### Sheets that contain bismuth compared by ionisation energy and band gap

For 7 sheets that contain bismuth the table gives ionisation energy and band gap. The numbers were calculated with PBE+D3, run in SIESTA 5.4.2.

| crystal | form | ionisation energy (eV) | band gap (eV) |
|---|---|---|---|
| LaBiS2O | 2 layers | 5.27 | 0.7 |
| Bi2Te2Se | turned 180°, Te over Te | 5.27 | 0.8 |
| Bi2Sb2Te3Se3 | single layer | 5.36 | 0.8 |
| Bi2S3 | turned 180°, S over S | 6.41 | 1.0 |
| CdBiClO2 | single layer | 6.62 | 3.2 |
| InBiBr6 | single layer | 7.12 | 2.7 |
| BiBr3 | single layer | 7.24 | 3.0 |

The largest band gap belongs to CdBiClO2, at 3.2 eV, and the smallest band gap to LaBiS2O, at 0.7 eV. On the whole, the crystals with a higher ionisation energy are also the ones with a larger band gap. Take InBiBr6 and CdBiClO2: the ionisation energy is higher for InBiBr6 (7.12 eV against 6.62 eV), but the band gap is smaller (2.7 eV against 3.2 eV).